# Mean nearest-neighbour distance, formation energy and density of crystals of three elements

The table gives calculated values of the mean nearest-neighbour distance, formation energy and density for 6 crystals of three elements. The calculations were done in SevenNet with SevenNet-l3i5. It should be said that the mean atomic mass is taken from the formula and not from the calculations.

```
crystal   structure  mean nearest-neighbour distance (Å)  formation energy (eV/atom)  mean atomic mass (u)  density (g/cm³)
InNiCu         P3m1                                 2.58                     -0.0165                  79.0              8.9
LiRu3Si2     P6/mmm                                 2.55                     -0.1724                  61.1              6.4
MnAlGe       P4/nmm                                 2.54                     -0.2394                  51.5              5.7
Al3Cu2Rh       Fmm2                                 2.48                     -0.3693                  51.8              6.1
Co3RuSi4         R3                                 2.34                     -0.5920                  48.8              7.0
Sr2CuO4      I4/mmm                                 2.11                     -1.7930                  43.3              5.3
```

Sorting the crystals by formation energy gives exactly the same order as sorting them by mean nearest-neighbour distance, with no exception. InNiCu has the largest mean nearest-neighbour distance in the table (2.58 Å), while the smallest mean nearest-neighbour distance belongs to Sr2CuO4 (2.11 Å).